I computed the mean nearest-neighbour distance, formation energy and density of states at the Fermi level for 8 crystals that contain silicon with PBE, using CP2K, and collect the results in the following table. Whether all of these crystals can be made is not something these calculations show, and some exist only on paper.

```
crystal     structure  mean nearest-neighbour distance (Å)  formation energy (eV/atom)  DOS at the Fermi level (states/eV per atom)
HfCoPtSi2       I-4m2                                2.435                      -0.742                                         0.54
HfSiN2          P-6m2                                2.113                      -0.436                                         0.09
RuMoSi          P-62m                                2.459                      -0.307                                         1.23
CoPtSi2Ge2       R-3m                                2.400                      -0.258                                         0.26
CoNiSi2Ge2       R-3m                                2.371                      -0.211                                         0.24
CoPdSi2Ge2       R-3m                                2.401                      -0.183                                         0.28
CoRuSi2Ge2       R-3m                                2.380                      -0.126                                         0.30
CuPdSi4          R-3m                                2.457                      -0.001                                         0.29
```

In most cases, the crystal with the larger mean nearest-neighbour distance also has the higher density of states at the Fermi level. I note an exception in CoPdSi2Ge2 and CoRuSi2Ge2: CoPdSi2Ge2 has the larger mean nearest-neighbour distance (2.401 Å, against 2.380 Å for CoRuSi2Ge2), while its density of states at the Fermi level of 0.28 states/eV per atom is lower than the 0.30 states/eV per atom of CoRuSi2Ge2.